**Point defects in crystals that contain selenium and their distance to the site's neighbours and change in volume per atom**

For 8 point defects in crystals that contain selenium, distance to the site's neighbours and change in volume per atom were calculated with the chgnet package at the CHGNet 0.3.0 level, and the results are collected below.

| crystal | crystal structure | defect | mean distance to neighbours (Å) | change in volume (%) |
|---|---|---|---|---|
| GaCuSe2 | I-42d | 25% Cd | 2.6585 | 5.0 |
| Cd2SeS | R-3m | I-doped, cell of 28 atoms | 3.1675 | 2.6 |
| SnPbSeS | Pmm2 | 12.5% P | 2.9082 | 1.1 |
| Ca4Te3Se | Pm-3m | Sr-doped, cell of 32 atoms | 3.2386 | 1.0 |
| MgCdSeS | R3m | 14.3% Br | 2.8351 | 0.9 |
| ZnCd2Te2Se | Imm2 | Cu-doped, cell of 30 atoms | 2.5549 | -0.9 |
| Cd4Se3S | R3m | Ga-doped, cell of 32 atoms | 2.3856 | -1.4 |
| PdSe2 | Pa-3 | Co-doped, cell of 24 atoms | 2.4503 | -2.0 |

For distance to the site's neighbours, the range runs from 2.3856 Å for Ga-doped Cd4Se3S up to 3.2386 Å for Sr-doped Ca4Te3Se. As a rule, a larger distance to the site's neighbours goes along with a larger change in volume per atom in this table. Against this trend, Sr-doped Ca4Te3Se has a larger distance to the site's neighbours than GaCuSe2 with 25% Cd (3.2386 Å and 2.6585 Å), but its change in volume per atom of 1.0 % is smaller than the 5.0 % of GaCuSe2 with 25% Cd.